**Elastic constant C13, Poisson's ratio and minimum optical phonon frequency calculated for crystals that contain oxygen**

The values in the table were obtained from MACE-MPA-0 calculations in MACE and cover the elastic constant C13, Poisson's ratio and minimum optical phonon frequency of 16 crystals that contain oxygen.

| crystal | structure | C13 (GPa) | Poisson's ratio | min. optical phonon at Γ (cm⁻¹) |
|---|---|---|---|---|
| GeO2 | P3_221 | 26.76 | 0.239 | 103.7 |
| ScHfTaO6 | P4_2nm | 134.73 | 0.292 | 65.5 |
| TiAlBi2O6 | R3 | 63.29 | 0.334 | 72.4 |
| ScTaGe2O8 | I-4 | 123.26 | 0.327 | 131.1 |
| Hf2InCuO6 | R3 | 88.91 | 0.342 | 82.2 |
| AlBO3 | R-3c | 92.91 | 0.252 | 283.6 |
| ZnCdCu2O4 | P4/mmm | 136.28 | 0.387 | 75.1 |
| Sr4Sb2O | I4/mmm | 22.48 | 0.234 | 64.0 |
| TiMn2SnO6 | R3 | 107.91 | 0.325 | 136.9 |
| PbSbPO6 | P312 | 47.62 | 0.292 | 72.7 |
| GaInCu2O4 | P-3m1 | 87.24 | 0.347 | 44.7 |
| KYTi2O6 | P4/mmm | 115.34 | 0.273 | -130.1 |
| CaZn5O6 | P31m | 89.23 | 0.372 | 91.7 |
| GeO2 | P3_121 | 26.75 | 0.239 | 103.6 |
| FeNi2TeO6 | R3 | 122.04 | 0.340 | 146.4 |
| Zr2Hf2SnO10 | R-3m | 210.22 | 0.328 | 71.0 |

In this table, the elastic constant C13 and the minimum optical phonon frequency showed no clear relation. In the table of phonon frequencies, negative values were used to mark imaginary frequencies. Any structure with such a value was taken to be unstable in the form given.